# Calculated lattice parameter a, effective hole mass, minimum optical phonon frequency and maximum zone-centre phonon frequency without LO shift for crystals of space group R-3c

Listed below are 11 crystals of space group R-3c with their lattice parameter a, effective hole mass, minimum optical phonon frequency and maximum zone-centre phonon frequency without LO shift, all calculated in the unnamed plane-wave code with PBE.

\begin{tabular}{lrrrr}
\hline
crystal & a (Å) & hole mass (mₑ) & min. optical phonon at Γ (cm⁻¹) & max. phonon at Γ, no LO shift (cm⁻¹) \\
\hline
AgNO3 & 5.221 & 2.37 & 30.70 & 1260 \\
Rh2O3 & 5.176 & 2.23 & 187.20 & 589 \\
AlInO3 & 5.228 & 1.83 & -138.58 & 678 \\
YGaO3 & 5.486 & 1.20 & -125.57 & 674 \\
GaBiO3 & 5.589 & 0.99 & -144.38 & 645 \\
ScGaO3 & 5.301 & 0.95 & -75.27 & 637 \\
ScAlO3 & 5.161 & 0.93 & -203.66 & 726 \\
LaLuO3 & 5.995 & 0.91 & -110.33 & 627 \\
LuYO3 & 5.857 & 0.85 & -189.36 & 626 \\
LuScO3 & 5.671 & 0.81 & -237.85 & 593 \\
ScInO3 & 5.550 & 0.78 & -143.54 & 617 \\
\hline
\end{tabular}

As a rule, the effective hole mass is larger where the minimum optical phonon frequency is higher, with some exceptions. ScGaO3 runs against this: its minimum optical phonon frequency is higher than that of AlInO3 (−75.27 cm⁻¹ against −138.58 cm⁻¹), yet its effective hole mass is smaller (0.95 mₑ against 1.83 mₑ). Averaged over the 4 crystals that contain scandium, the effective hole mass is 0.87 mₑ, against 1.48 mₑ for the rest. A negative phonon frequency in this table represents an imaginary mode. The structure with such a mode is not stable in its present form.